**Maximum zone-centre phonon frequency without LO shift, shear modulus, elastic constant C33 and Poisson's ratio: calculated values for crystals that contain caesium**

Below are the maximum zone-centre phonon frequency without LO shift, shear modulus, elastic constant C33 and Poisson's ratio of 10 crystals that contain caesium. Each value was computed with PET-MAD-S 1.6 in UPET 0.3.1.

| crystal | structure | max. phonon at Γ, no LO shift (cm⁻¹) | shear modulus (GPa) | C33 (GPa) | Poisson's ratio |
|---|---|---|---|---|---|
| CsRbH2 | R-3m | 716.6 | 9.94 | 22 | 0.1531 |
| CsRbMg2F6 | P4/mmm | 434.4 | 44.71 | 119 | 0.2483 |
| Cs2GeSnI6 | P4/mmm | 122.3 | 9.39 | 39 | 0.2639 |
| Cs2GeSnBr6 | P4/mmm | 156.6 | 11.47 | 49 | 0.2797 |
| Cs2GeSnCl6 | P4/mmm | 235.8 | 12.71 | 58 | 0.2920 |
| CsRbF2 | P4/mmm | 179.5 | 12.48 | 54 | 0.2943 |
| CsKF2 | P4/mmm | 214.3 | 11.32 | 57 | 0.3066 |
| Cs3Br2Cl | P-6m2 | 129.2 | 5.36 | 25 | 0.3118 |
| CsAgClF | P4/mmm | 338.0 | 8.24 | 115 | 0.3302 |
| Cs2Rb2PI | R-3m | 169.8 | 3.07 | 10 | 0.3323 |

The elastic constant C33 ranges from 10 GPa for Cs2Rb2PI to 119 GPa for CsRbMg2F6. There is a general tendency for the shear modulus to be higher where the elastic constant C33 is higher. The tendency does not hold for CsAgClF and Cs2GeSnBr6. The elastic constant C33 of CsAgClF, 115 GPa, is higher than that of Cs2GeSnBr6, 49 GPa, but its shear modulus, 8.24 GPa, is lower than the 11.47 GPa of Cs2GeSnBr6. In the series Cs2GeSnCl6 58 GPa, Cs2GeSnBr6 49 GPa, Cs2GeSnI6 39 GPa, one element is replaced at each step by the next element down its group, and the elastic constant C33 decreases every time.